# Films with (10-10) faces: calculated work function, mean nearest-neighbour distance and surface energy

For 8 films with (10-10) faces, the work function, mean nearest-neighbour distance and surface energy given below were calculated with r2SCAN using the unnamed plane-wave code.

```
crystal,crystal structure,film,work function (eV),mean nearest-neighbour distance (Å),surface energy (J/m²)
Y(10-10),hcp,12.5 Å,3.382,3.4968,1.024
InSn(10-10),NiAs type,15.9 Å,4.191,3.0393,0.489
Nb2AlC(10-10),P6_3/mmc,10.7 Å,4.089,2.3097,2.973
CoNiSi4(10-10),R-3m,5.4 Å,4.875,2.2662,1.959
TaNb2N3(10-10),R32,7.4 Å,4.202,2.1393,3.282
MoN(10-10),P6_3/mmc,9.9 Å,4.793,2.1225,2.151
Mo2C(10-10),P-31m,13.5 Å,4.390,2.0756,3.151
CdCN2(10-10),R-3m,5.1 Å,4.678,1.4493,1.064
```

The largest mean nearest-neighbour distance belongs to Y(10-10), at 3.4968 Å. The smallest belongs to CdCN2(10-10), at 1.4493 Å. Crystals with a larger work function mostly have a smaller mean nearest-neighbour distance. For CoNiSi4(10-10) and Mo2C(10-10), the work function is 4.875 eV and 4.390 eV, and the mean nearest-neighbour distance is 2.2662 Å and 2.0756 Å. Here the crystal with the larger work function has the larger mean nearest-neighbour distance, against the tendency.